For this exercise we computed the surface energy, density of states near the Fermi level, mean nearest-neighbour distance and work function of 7 films with (110) faces that contain antimony with PBEsol, using the unnamed code, and collected the results in the following table.

| crystal | crystal structure | film | surface energy (J/m²) | DOS within 0.2 eV of the Fermi level (states/eV per atom) | mean nearest-neighbour distance (Å) | work function (eV) |
|---|---|---|---|---|---|---|
| MnCoSb4(110) | P2/m | 5.7 Å | 0.746 | 0.559 | 2.387 | 4.355 |
| MnRhSb(110) | half-Heusler | 4.2 Å | 1.385 | 0.746 | 2.470 | 4.449 |
| DyNiSb(110) | half-Heusler | 4.4 Å | 1.186 | 2.515 | 2.525 | 3.189 |
| SrCu2Sb2(110) | P4/nmm | 4.5 Å | 0.653 | 0.400 | 2.650 | 3.894 |
| InAu3Sb2(110) | I4/mmm | 11.2 Å | 0.504 | 0.477 | 2.755 | 4.604 |
| Sr3Zn4Sb4(110) | Immm | 13.1 Å | 0.377 | 0.354 | 2.832 | 3.074 |
| BaZnPdSb2(110) | P4/nmm | 7.1 Å | 0.711 | 0.496 | 2.832 | 3.853 |

On the whole, the surface energy falls as the mean nearest-neighbour distance rises: where the mean nearest-neighbour distance is larger, the surface energy is usually lower. Contrary to this tendency, BaZnPdSb2(110) has a larger mean nearest-neighbour distance than InAu3Sb2(110) (2.832 Å against 2.755 Å), while its surface energy is higher (0.711 J/m² against 0.504 J/m²).